We calculate the lattice parameters a of 9 crystals of the CsCl type that contain sulfur with PBE, running VASP, and collect the results in this table. The calculations do not produce the mean atomic mass. We compute it from the formula.

| crystal | a (Å) | mean atomic mass (u) |
|---|---|---|
| BeS | 2.897 | 20.5 |
| MoS | 3.006 | 64.0 |
| ZnS | 3.194 | 48.7 |
| ZrS | 3.224 | 61.6 |
| MgS | 3.270 | 28.2 |
| CdS | 3.406 | 72.2 |
| HgS | 3.469 | 116.3 |
| SbS | 3.476 | 76.9 |
| BaS | 3.867 | 84.7 |

- A higher mean atomic mass generally goes with a larger lattice parameter a in this table.
- MoS breaks the pattern relative to MgS. Its mean atomic mass is higher (64.0 u against 28.2 u), while its lattice parameter a is smaller (3.006 Å against 3.270 Å).
- The lattice parameter a rises steadily as one element moves down its group: ZnS 3.194 Å, CdS 3.406 Å, HgS 3.469 Å.
- At 3.867 Å, the lattice parameter a of BaS is the largest in the table. BeS sits at the other end with 2.897 Å.